**Density, transverse speed of sound, Poisson's ratio and bulk modulus for crystals of space group C2/m that contain palladium**

The table lists the density, transverse speed of sound, Poisson's ratio and bulk modulus of 9 crystals of space group C2/m that contain palladium, calculated with MACE-MPA-0 in MACE 0.3.16.

\begin{tabular}{lrrrr}
\hline
crystal & density (g/cm³) & transverse speed of sound (km/s) & Poisson's ratio & bulk modulus (GPa) \\
\hline
Fe2CoNi4Pd & 8.94 & 3.3 & 0.29 & 194.70 \\
Co6Pd & 9.35 & 3.2 & 0.29 & 190.53 \\
Ni12Pd2Pt & 10.23 & 2.9 & 0.31 & 206.44 \\
Ni3Pd & 9.67 & 2.9 & 0.31 & 192.39 \\
Co3Pd2 & 9.97 & 2.8 & 0.31 & 183.72 \\
Pd2RhIr & 14.36 & 2.7 & 0.31 & 237.98 \\
Co2PdPt & 12.79 & 2.7 & 0.29 & 193.99 \\
Ni3Pd2 & 10.06 & 2.5 & 0.34 & 179.08 \\
FePd3 & 10.49 & 2.4 & 0.33 & 164.18 \\
\hline
\end{tabular}

Across the table the density ranges from 8.94 g/cm³ for Fe2CoNi4Pd to 14.36 g/cm³ for Pd2RhIr. The density mostly runs against the transverse speed of sound. A crystal whose transverse speed of sound is higher usually has a lower density. Pd2RhIr and FePd3 break the pattern. Pd2RhIr has the higher transverse speed of sound, 2.7 km/s to 2.4 km/s, but its density is higher, 14.36 g/cm³ to 10.49 g/cm³. The mean density is 9.72 g/cm³ for the 4 crystals that contain nickel and 11.39 g/cm³ for all others.